For 12 crystals that contain fluorine, the band gap and Debye temperature given here were obtained from PBE calculations carried out with GPAW. The mean atomic mass needs no calculation of the crystal and is obtained from the formula alone.

```
crystal           structure  band gap (eV)  elastic Debye temperature (K)  mean atomic mass (u)
CsCdIF2                Pmmm           2.17                         165.23                 82.04
Cs2ScInF6             Fm-3m           4.16                         190.37                 53.96
Cs2RbGaF6             Fm-3m           5.84                         214.11                 53.50
Cs2SrPbF6             Fm-3m           4.84                         220.56                 67.46
Na4Br3F               Pm-3m           4.18                         235.11                 43.83
CuSnPF               P4/mmm           0.00                         325.89                 58.06
BaCa2F6                Immm           6.74                         350.23                 36.83
RbVF3      cubic perovskite           1.67                         383.76                 38.68
CuGePF               P4/mmm           0.00                         394.15                 46.54
ZrNiF6                Fm-3m           1.68                         421.07                 32.99
NiF2               P4_2/mnm           1.29                         433.28                 32.23
AlF3              ReO3 type           7.31                         739.56                 20.99
```

The Debye temperature ranges from 165.23 K for CsCdIF2 up to 739.56 K for AlF3. In general, a higher Debye temperature goes along with a lower mean atomic mass in this set. The tendency does not hold for every pair. Cs2SrPbF6 has the higher Debye temperature (220.56 K against 190.37 K for Cs2ScInF6), yet its mean atomic mass of 67.46 u is higher than that of Cs2ScInF6, at 53.96 u. For the 4 crystals that contain caesium, the mean Debye temperature comes to 197.57 K, and for the others to 410.38 K. Band gaps calculated with PBE are usually smaller than measured ones.